This table holds density and mean nearest-neighbour distance of 10 crystals of three elements. None of it is measured. I calculated everything with PBEsol+D4 in the unnamed plane-wave code. I took the mean atomic mass from the formula, not from the calculations.

| crystal | structure | mean atomic mass (u) | density (g/cm³) | mean nearest-neighbour distance (Å) |
|---|---|---|---|---|
| LaAlO3 | cubic perovskite | 42.8 | 6.699 | 2.03 |
| InAlN2 | P-4m2 | 42.5 | 5.597 | 1.97 |
| Zn3In2S6 | P3m1 | 56.2 | 4.514 | 2.35 |
| Au2SbCl | R3m | 137.8 | 9.453 | 2.45 |
| Zn3In2O6 | P3m1 | 47.4 | 6.276 | 1.99 |
| Ga2InAs3 | P3m1 | 79.8 | 5.530 | 2.46 |
| TlAuTe2 | I-4m2 | 164.1 | 9.890 | 2.84 |
| Au2AsCl | R3m | 126.1 | 9.566 | 2.37 |
| Au2PCl | R3m | 115.1 | 9.120 | 2.31 |
| Zn3In2Te6 | P3m1 | 108.3 | 6.064 | 2.67 |

TlAuTe2 has the largest mean nearest-neighbour distance in the table, 2.84 Å. InAlN2 has the smallest, 1.97 Å. Crystals with a higher mean atomic mass mostly have a larger mean nearest-neighbour distance too.

Compare Au2SbCl and Zn3In2Te6. The mean atomic mass of Au2SbCl is higher (137.8 u against 108.3 u), but its mean nearest-neighbour distance, 2.45 Å, is smaller than that of Zn3In2Te6, 2.67 Å. Replacing one element by the next in its group raises the mean nearest-neighbour distance each time: Au2PCl 2.31 Å, Au2AsCl 2.37 Å, Au2SbCl 2.45 Å.